# Computed degree of spin polarisation near the Fermi level and net spin moment per atom of crystals that contain chromium

This table lists degree of spin polarisation near the Fermi level and net spin moment per atom for 8 crystals that contain chromium. All values were calculated with WC in Quantum ESPRESSO. The input structures had been relaxed with PBE.

```
crystal              degree of spin polarisation (%)  net moment per atom (μB)
CrPb (NiAs type)                                11.8                     1.746
Ti4CrN5 (R-3m)                                   1.8                     0.208
ZrHf2Cr2N5 (I4/mmm)                             24.3                     0.538
HfCr2AlN4 (P2/m)                                68.5                     0.628
Ta2CrN3 (Immm)                                  40.5                     0.442
Nb2CrN3 (Immm)                                  40.7                     0.432
CrAs (NiAs type)                                30.6                     1.234
Li2CrTe2 (P-4m2)                               100.0                     0.800
```

Sorting by degree of spin polarisation near the Fermi level gives no clear order in net spin moment per atom. The 5 crystals that contain nitrogen have a mean net spin moment per atom of 0.450 μB. The others have a mean of 1.260 μB. The net spin moment per atom ranges from 0.208 μB for Ti4CrN5 to 1.746 μB for CrPb.